A table of Fermi velocity and density of states near the Fermi level for crystals of two elements

The table below lists the Fermi velocity and density of states near the Fermi level of 8 crystals of two elements, calculated with HISS in the unnamed code. The structures used here come from an earlier relaxation with r2SCAN, a different method.

```
crystal	mean Fermi velocity (×10⁵ m/s)	DOS within 0.2 eV of the Fermi level (states/eV per atom)
ThN (rock salt)	9.639	0.4
CuPd (R-3m)	9.114	0.3
AgPd (R-3m)	9.010	0.3
AuPd (R-3m)	7.656	0.4
PtAs (NiAs type)	7.636	0.4
TaPd2 (Immm)	6.406	0.5
Pd2Mo (Immm)	6.295	0.5
PdPt (R-3m)	5.147	1.0
```

In most cases a crystal with a higher density of states near the Fermi level than another has a lower Fermi velocity. AgPd and ThN break the rule: ThN has a higher density of states near the Fermi level (0.4 states/eV per atom against 0.3 states/eV per atom) and still a higher Fermi velocity (9.639 ×10⁵ m/s against 9.010 ×10⁵ m/s). A series in which one element moves down its group shows the Fermi velocity decreasing at every step: CuPd 9.114 ×10⁵ m/s, AgPd 9.010 ×10⁵ m/s, AuPd 7.656 ×10⁵ m/s. Among these crystals, PdPt has the lowest Fermi velocity (5.147 ×10⁵ m/s) and ThN the highest (9.639 ×10⁵ m/s).